In the unnamed code, we ran PBE calculations on 11 crystals of the CsCl type. The table holds the resulting volume per atom and density. The mean atomic mass in the table is not a result of the calculations. It follows directly from the chemical formula.

| crystal | volume per atom (Å³) | mean atomic mass (u) | density (g/cm³) |
|---|---|---|---|
| MgB | 12.1 | 17.56 | 2.40 |
| AlP | 15.2 | 28.98 | 3.17 |
| RbCd | 47.7 | 98.94 | 3.45 |
| YB | 16.6 | 49.86 | 4.98 |
| BeSn | 18.2 | 63.86 | 5.84 |
| AsI | 26.0 | 100.91 | 6.45 |
| CuI | 24.3 | 95.22 | 6.51 |
| SrHf | 31.9 | 133.06 | 6.92 |
| MnSb | 19.2 | 88.35 | 7.66 |
| RuSi | 12.7 | 64.58 | 8.48 |
| TiPt | 16.1 | 121.47 | 12.54 |

The volume per atom ranges from 12.1 Å³ for MgB to 47.7 Å³ for RbCd. If you compare the mean atomic mass and the volume per atom column, you will see that a higher mean atomic mass mostly goes with a larger volume per atom. Not every pair fits. Take TiPt (mean atomic mass 121.47 u, volume per atom 16.1 Å³) and CuI (mean atomic mass 95.22 u, volume per atom 24.3 Å³): TiPt has the higher mean atomic mass, yet its volume per atom is smaller. A further exception appears when RuSi is compared with YB. The mean atomic mass of RuSi is higher, at 64.58 u versus 49.86 u, while the volume per atom of RuSi is smaller, at 12.7 Å³ versus 16.6 Å³. Compare RbCd and AsI. Their mean atomic mass is almost equal, at 98.94 u and 100.91 u, while the volume per atom is 47.7 Å³ for RbCd and 26.0 Å³ for AsI.